Computed band gaps for crystals that contain indium

With HSEsol in VASP, the band gaps were calculated for 10 crystals that contain indium. The table collects the results. These calculations start from structures that had already been relaxed with PBE+D3(BJ). Of the listed quantities, only the mean atomic mass is not a calculated result, since the formula fixes it.

| crystal | structure | mean atomic mass (u) | band gap (eV) |
|---|---|---|---|
| In2Se3 | P3m1 | 93.31 | 0.00 |
| In2Sb2Te5Se | Cm | 119.01 | 0.00 |
| AlInTe3 | Cm | 104.92 | 0.00 |
| GaInTe2 | R3m | 109.94 | 0.52 |
| GaInTe2 | P6_3mc | 109.94 | 0.57 |
| GaInSe2 | R3m | 85.62 | 1.01 |
| AlInSe3 | Cm | 75.74 | 1.04 |
| In2SeS | P-3m1 | 85.17 | 1.29 |
| GaInSeS | P-3m1 | 73.89 | 1.38 |
| AlInS3 | Cm | 47.60 | 1.82 |

Along AlInS3 1.82 eV, AlInSe3 1.04 eV, AlInTe3 0.00 eV, where one element moves down its group of the periodic table, the band gap goes down at every step. Across the table, a smaller band gap is mostly found in crystals whose mean atomic mass is higher. For GaInTe2 (P6_3mc) and In2Se3 the tendency is reversed: mean atomic mass 109.94 u against 93.31 u, band gap 0.57 eV against 0.00 eV, so GaInTe2 (P6_3mc) has the higher mean atomic mass but the larger band gap.